Table of band gap and mean nearest-neighbour distance for single layers that contain oxygen

Calculations with PBE in the unnamed plane-wave code gave the band gap and mean nearest-neighbour distance shown here for 12 single layers that contain oxygen.

```json
[
  {"crystal": "ReMoO6", "band gap (eV)": 0.000, "mean nearest-neighbour distance (Å)": 1.80},
  {"crystal": "Cr2InFeO4F4", "band gap (eV)": 0.000, "mean nearest-neighbour distance (Å)": 2.01},
  {"crystal": "ReWO6", "band gap (eV)": 0.000, "mean nearest-neighbour distance (Å)": 1.81},
  {"crystal": "MoTeO6", "band gap (eV)": 0.000, "mean nearest-neighbour distance (Å)": 1.83},
  {"crystal": "ZnCu2O3", "band gap (eV)": 0.000, "mean nearest-neighbour distance (Å)": 1.96},
  {"crystal": "La2Se2O", "band gap (eV)": 0.314, "mean nearest-neighbour distance (Å)": 2.66},
  {"crystal": "Bi4Te3O3", "band gap (eV)": 0.501, "mean nearest-neighbour distance (Å)": 2.57},
  {"crystal": "Cr3InCl4O4", "band gap (eV)": 0.876, "mean nearest-neighbour distance (Å)": 2.14},
  {"crystal": "WMoO6", "band gap (eV)": 1.331, "mean nearest-neighbour distance (Å)": 1.78},
  {"crystal": "Au2SO4", "band gap (eV)": 1.728, "mean nearest-neighbour distance (Å)": 1.66},
  {"crystal": "Ta2MoO8", "band gap (eV)": 1.895, "mean nearest-neighbour distance (Å)": 1.82},
  {"crystal": "ZnPb2O3", "band gap (eV)": 1.931, "mean nearest-neighbour distance (Å)": 2.18}
]
```

- The largest mean nearest-neighbour distance in the table belongs to La2Se2O (2.66 Å), the smallest mean nearest-neighbour distance to Au2SO4 (1.66 Å).
- No clear relation between mean nearest-neighbour distance and band gap is seen in this table.
- Although ReMoO6 and Ta2MoO8 are close in mean nearest-neighbour distance, at 1.80 Å and 1.82 Å, they differ clearly in band gap, at 0.000 eV and 1.895 eV.